Calculated densities of states near the Fermi level for crystals with the rock-salt structure

We calculated the densities of states near the Fermi level of 11 crystals with the rock-salt structure with LDA, using FLEUR MaX-R8.1. The results are shown in the table below. The atomic positions and cell shapes come from an earlier relaxation with PBEsol. The mean atomic mass in the table comes from the formula of each crystal, not from the calculations.

\begin{tabular}{lrr}
\hline
crystal & mean atomic mass (u) & DOS within 0.2 eV of the Fermi level (states/eV per atom) \\
\hline
LaSe & 108.9 & 0.608 \\
ZrO & 53.6 & 0.486 \\
InSe & 96.9 & 0.476 \\
ZrP & 61.1 & 0.442 \\
TiN & 30.9 & 0.406 \\
HfN & 96.2 & 0.302 \\
YBi & 148.9 & 0.152 \\
LaSb & 130.3 & 0.148 \\
YSb & 105.3 & 0.147 \\
YAs & 81.9 & 0.118 \\
YP & 59.9 & 0.117 \\
\hline
\end{tabular}

If we compare the density of states near the Fermi level with the mean atomic mass, no clear pattern appears. Knowing one of them here does not tell us much about the other.